Table of band gap and elastic constant C11 for crystals of two elements

This table summarises the band gap and elastic constant C11 of 8 crystals of two elements. Each value comes from an r2SCAN+D3(BJ)-ATM calculation run in the unnamed plane-wave code.

| crystal | structure | band gap (eV) | C11 (GPa) |
|---|---|---|---|
| ZrN | rock salt | 0.0 | 569.58 |
| IrO2 | rutile | 0.0 | 341.10 |
| VO2 | rutile | 0.0 | 324.89 |
| InAs | zinc blende | 0.1 | 84.78 |
| RuSe2 | Pa-3 | 0.5 | 344.26 |
| MgTe | rock salt | 1.0 | 101.11 |
| GaSe | P6_3/mmc | 1.5 | 102.69 |
| SiO2 | rutile | 6.6 | 460.26 |

In this table, the band gap and the elastic constant C11 show no clear relationship.